### Point defects in crystals that contain germanium: distance to the site's neighbours and change in volume per atom

Calculations with PET-MAD-S 1.6 in UPET gave the distance to the site's neighbours and change in volume per atom of 8 point defects in crystals that contain germanium, which are listed in the table.

| crystal | crystal structure | defect | mean distance to neighbours (Å) | change in volume (%) |
|---|---|---|---|---|
| Si3Ge5C4 | Pm | 20% Ga | 2.0251 | 0.26 |
| Si2GeC | R3m | B-doped, cell of 64 atoms | 2.0670 | 0.42 |
| Si2GeSn | Pmm2 | 6.25% B, +1.5% biaxial strain in the (001) plane | 2.1599 | -1.36 |
| Ge | diamond | 6.25% B | 2.1750 | -6.51 |
| SrLi2GeS4 | I-42m | Al-doped, +0.8% biaxial strain in the (001) plane, cell of 32 atoms | 2.2387 | 0.06 |
| Si5Ge3 | Cm | 16.7% Bi | 2.6459 | 4.67 |
| Hf2Ge | I4/mcm | As-doped, cell of 24 atoms | 2.7947 | -0.08 |
| SrGe2 | CdI2 type | Ba-doped, cell of 27 atoms | 3.1948 | 1.21 |

The table showed no evident trend linking the change in volume per atom to the distance to the site's neighbours. The distance to the site's neighbours ranged from 2.0251 Å for Si3Ge5C4 with 20% Ga to 3.1948 Å for Ba-doped SrGe2. The 4 crystals that contain silicon averaged 2.2245 Å in distance to the site's neighbours, while all other crystals averaged 2.6008 Å.